Entries: 10 palladium vacancies. Columns: defect formation energy and maximum shift of a host atom, as calculated with PBEsol in VASP.

| crystal | crystal structure | defect | defect formation energy (eV) | max. shift of a host atom (Å) |
|---|---|---|---|---|
| PdPtTe4 | P2_1/c | Pd vacancy, cell of 23 atoms | 0.895 | 0.09 |
| AuPd | R-3m | Pd vacancy, cell of 31 atoms | 1.264 | 0.05 |
| CoPdO2 | R-3m | Pd vacancy, cell of 27 atoms | 1.605 | 0.02 |
| CaPd2 | cubic Laves | Pd vacancy, cell of 23 atoms | 1.891 | 0.03 |
| CoPd | R-3m | Pd vacancy, cell of 31 atoms | 1.998 | 0.07 |
| Ga5Pd | I4/mcm | Pd vacancy, cell of 23 atoms | 2.074 | 0.15 |
| LiGa2Pd | Heusler | Pd vacancy, cell of 31 atoms | 2.338 | 0.10 |
| FePdSi4 | R-3m | Pd vacancy, cell of 23 atoms | 2.893 | 0.07 |
| Cs2PdI6 | Fm-3m | Pd vacancy, cell of 35 atoms | 3.014 | 0.38 |
| Cs2PdCl4 | P4/mmm | Pd vacancy, cell of 27 atoms | 3.701 | 0.33 |

The maximum shift of a host atom and the defect formation energy tend to rise together, with some exceptions. The Pd vacancy in PdPtTe4 and the Pd vacancy in CaPd2 run against this: the Pd vacancy in PdPtTe4 has the larger maximum shift of a host atom (0.09 Å against 0.03 Å), yet its defect formation energy is lower, 0.895 eV against 1.891 eV. The Pd vacancy in Cs2PdI6 has the largest maximum shift of a host atom (0.38 Å), the Pd vacancy in CoPdO2 the smallest (0.02 Å). Neutral defects only, with the pure elements as the source and sink of atoms.